The mean nearest-neighbour distance, density of states near the Fermi level and density shown here for 7 crystals of space group Pmmn come from HSE06 calculations run in the unnamed plane-wave code. Mean atomic masses in the table follow from the formulas and are not results of the calculations.

\begin{tabular}{lrrrr}
\hline
crystal & mean nearest-neighbour distance (Å) & DOS within 0.2 eV of the Fermi level (states/eV per atom) & mean atomic mass (u) & density (g/cm³) \\
\hline
Ni3Mo & 2.45 & 0.456 & 68.0 & 9.883 \\
VCu3 & 2.51 & 0.298 & 60.4 & 8.296 \\
AgPd & 2.79 & 0.273 & 107.1 & 10.951 \\
CuAg & 2.70 & 0.224 & 85.7 & 9.437 \\
AgAu & 2.90 & 0.217 & 152.4 & 14.378 \\
Ag3Sn & 2.96 & 0.212 & 110.6 & 9.631 \\
Cu3Sn & 2.66 & 0.207 & 77.3 & 8.908 \\
\hline
\end{tabular}

The largest mean nearest-neighbour distance in the table belongs to Ag3Sn (2.96 Å), the smallest to Ni3Mo (2.45 Å). Where the mean atomic mass is higher, the mean nearest-neighbour distance tends to be larger too. Compared with VCu3, Ni3Mo has the higher mean atomic mass (68.0 u against 60.4 u), yet its mean nearest-neighbour distance, at 2.45 Å against 2.51 Å, is smaller.